## Band gaps across crystals of space group Pm

Here are 8 crystals of space group Pm with their band gaps. The values come from LDA calculations run in GPAW. Structural relaxation was done separately, with rVV10, before any of these values were calculated. The mean atomic mass is taken from the formula, not from any of the calculations.

| crystal | band gap (eV) | mean atomic mass (u) |
|---|---|---|
| WMoO6 | 1.4 | 47.0 |
| MgGeSn2O4 | 1.0 | 49.8 |
| Ge3SnSe2S2 | 0.9 | 69.8 |
| Ge4Se3S | 0.9 | 69.9 |
| Ge4TeSeS2 | 0.7 | 70.2 |
| Sn4Te2SeS | 0.6 | 105.1 |
| Pt2SeSO2 | 0.2 | 88.9 |
| TiSnPb2S6 | 0.0 | 77.3 |

The band gap ranges from 0.0 eV for TiSnPb2S6 up to 1.4 eV for WMoO6. There is a general tendency for the mean atomic mass to be lower where the band gap is larger, with some exceptions. One exception is Sn4Te2SeS compared with TiSnPb2S6: the band gap of Sn4Te2SeS is larger (0.6 eV against 0.0 eV), but its mean atomic mass is higher, at 105.1 u against 77.3 u. Whether each of these crystals can actually be made isn't something these calculations reveal, and some of them exist only on paper.